# Band gaps in a set of crystals of three elements

Below are the band gaps of 19 crystals of three elements. They were calculated with PBE. The program was FLEUR MaX-R8.1. The geometries come from an earlier relaxation with r2SCAN, a separate method. Mean atomic mass comes directly from the formula. The calculations do not produce it.

| crystal | band gap (eV) | mean atomic mass (u) |
|---|---|---|
| Ca2ZnP2 (I4/mmm) | 0.44 | 41 |
| PbZrO3 (cubic perovskite) | 2.39 | 69 |
| TaW3Mo2 (Amm2) | 0.00 | 154 |
| Na2HgO2 (I4/mmm) | 1.79 | 56 |
| MgSc2O4 (I4/mmm) | 2.48 | 25 |
| Al2GaAs3 (P3m1) | 1.14 | 58 |
| Mo2As2O (R-3m) | 0.00 | 72 |
| RbAgSe (half-Heusler) | 0.43 | 91 |
| Cd2AsCl (P-6m2) | 0.00 | 84 |
| HfTiN2 (P-3m1) | 0.00 | 64 |
| AgBiI4 (Imma) | 1.01 | 137 |
| HfTi3O8 (C2/m) | 1.97 | 38 |
| BaGe2Pb (C2/m) | 0.00 | 122 |
| ZrRuSi (P-62m) | 0.00 | 73 |
| NaAlAg3 (P6/mmm) | 0.00 | 75 |
| SrCu2O2 (I4_1/amd) | 1.82 | 49 |
| YInN2 (P-3m1) | 0.81 | 58 |
| LaAlO3 (cubic perovskite) | 3.53 | 43 |
| CsTlBr3 (Fm-3m) | 0.39 | 115 |

The table shows a tendency. The mean atomic mass mostly falls as the band gap grows. AgBiI4 and HfTiN2 form an exception. AgBiI4 has the larger band gap of the two, with 1.01 eV against 0.00 eV. Its mean atomic mass, however, is higher, with 137 u against 64 u. The mean band gap is 2.00 eV for the 7 crystals that contain oxygen. It is 0.35 eV for all other crystals.